For 6 crystals that contain bromine I ran LAK calculations in VASP 6.6.1. The table gives the resulting Debye temperature and mean nearest-neighbour distance. The mean atomic mass column comes straight from the formula.

```
crystal  structure  elastic Debye temperature (K)  mean nearest-neighbour distance (Å)  mean atomic mass (u)
Na2BrCl     P4/mmm                         405.73                                2.863                 40.33
NaBr     rock salt                         290.56                                2.936                 51.45
LiBr     rock salt                         271.75                                2.749                 43.42
Li4IBr3      Pm-3m                         242.37                                2.847                 49.30
Li2IBr      P4/mmm                         221.11                                2.902                 55.17
Li4I3Br      Pm-3m                         204.36                                2.993                 61.05
```

The Debye temperature and the mean atomic mass tend to move in opposite directions here. One exception: NaBr has a higher Debye temperature than LiBr, 290.56 K against 271.75 K, but its mean atomic mass is higher, 51.45 u against 43.42 u.